Here we compare band gap and effective electron mass for 12 crystals of space group Pmn2_1 that contain oxygen. The values come from calculations with PBEsol, run in GPAW. The calculations do not give the mean atomic mass. It follows directly from the formula. Band gaps calculated with PBEsol are usually smaller than measured ones.

| crystal | band gap (eV) | electron mass (mₑ) | mean atomic mass (u) |
|---|---|---|---|
| HfMoO5 | 0.652 | 1.079 | 50.6 |
| WSnO5 | 0.739 | 0.645 | 54.6 |
| HfWO5 | 0.778 | 0.673 | 63.2 |
| GeSnO4 | 0.973 | 0.190 | 42.6 |
| MgCdSn2O6 | 1.577 | 0.213 | 47.0 |
| TiGeO4 | 1.628 | 0.632 | 30.7 |
| La2SeSO | 1.834 | 0.638 | 81.0 |
| ZrGeO4 | 1.944 | 0.390 | 38.0 |
| BaSrO4 | 2.491 | 1.076 | 48.2 |
| NbAlO4 | 2.553 | 1.265 | 30.6 |
| ZrTiO4 | 3.326 | 0.929 | 33.8 |
| AlHO2 | 5.911 | 0.384 | 15.0 |

At the top of the range is AlHO2, with the largest band gap: 5.911 eV. At the bottom is HfMoO5, with 0.652 eV. As a rule, a larger band gap goes with a lower mean atomic mass. Some crystals may not follow it. Not every crystal fits. La2SeSO has a larger band gap than HfMoO5 (1.834 eV against 0.652 eV), but a higher mean atomic mass (81.0 u against 50.6 u).